**Results for sheets that contain sulfur: band gap, ionisation energy and electron affinity**

Here are the band gap, ionisation energy and electron affinity I got for 7 sheets that contain sulfur. All values were calculated in GPAW with r2SCAN+D3(BJ). Before these runs, the structures had already been relaxed with PBE+D3(BJ).

| crystal | form | band gap (eV) | ionisation energy (eV) | electron affinity (eV) |
|---|---|---|---|---|
| SnS2 | turned 180°, S over S | 1.8 | 7.06 | 5.279 |
| Al2SeS | 3 layers | 1.8 | 5.94 | 4.088 |
| As2S3 | single layer | 2.4 | 5.87 | 3.437 |
| InS | turned 180°, S over S | 1.9 | 6.47 | 4.535 |
| GaS | parallel, S over S | 2.6 | 6.37 | 3.816 |
| Sb2S3 | 2 layers | 0.6 | 5.67 | 5.030 |
| GeSnSe2S2 | single layer | 0.5 | 6.08 | 5.612 |

The smallest band gap belonged to GeSnSe2S2 (0.5 eV) and the largest band gap to GaS (2.6 eV). Crystals with a larger band gap mostly had a smaller electron affinity. This did not hold for SnS2 compared with Sb2S3. With a larger band gap of 1.8 eV against 0.6 eV, SnS2 still had a larger electron affinity, 5.279 eV against 5.030 eV.